Using MACE at the MACE-MPA-0 level, we have calculated the formation energy and elastic constant C33 of 17 crystals that contain arsenic. The results are collected in the table below.

| crystal | structure | formation energy (eV/atom) | C33 (GPa) |
|---|---|---|---|
| Al3In2As3N2 | R3m | -0.222 | 147.40 |
| Al8Sb4As3P | R3m | -0.299 | 116.36 |
| Ca3ZrAs2C | P-6m2 | -0.504 | 59.65 |
| Ni2As | P-62m | -0.222 | 149.88 |
| Ta4AsBr | P4mm | -0.238 | 12.48 |
| Li2PbAsN | P4/mmm | -0.102 | 96.19 |
| Ca4As2Se | P-6m2 | -1.154 | 79.36 |
| LaYBe3As4 | P-6m2 | -0.571 | 118.95 |
| Al5Sb2As3 | R3m | -0.325 | 119.15 |
| Ca3TaAs2C | P-6m2 | -0.318 | 95.39 |
| Al4InSb4As | R3m | -0.179 | 94.15 |
| Ca3BiAs2P | P-6m2 | -0.551 | 91.63 |
| CaAg4As2 | R-3m | -0.295 | 69.73 |
| Al8AsP7 | R3 | -0.443 | 129.12 |
| ZnPbAsP | P3m1 | 0.028 | 22.93 |
| Al3Ga3AsP5 | P3m1 | -0.509 | 180.60 |
| Al4As3P | R3m | -0.514 | 154.48 |

Of the crystals considered, Al3Ga3AsP5 has the highest elastic constant C33, at 180.60 GPa, whereas Ta4AsBr has the lowest, at 12.48 GPa. Comparison of the formation energy with the elastic constant C33 reveals no consistent trend across these crystals. The 7 crystals that contain aluminium have a mean elastic constant C33 of 134.47 GPa, compared with 79.62 GPa for the remainder. Comparing Ca3ZrAs2C with Al3Ga3AsP5, the formation energy is almost unchanged (-0.504 eV/atom and -0.509 eV/atom), yet the elastic constant C33 separates them clearly, with 59.65 GPa and 180.60 GPa.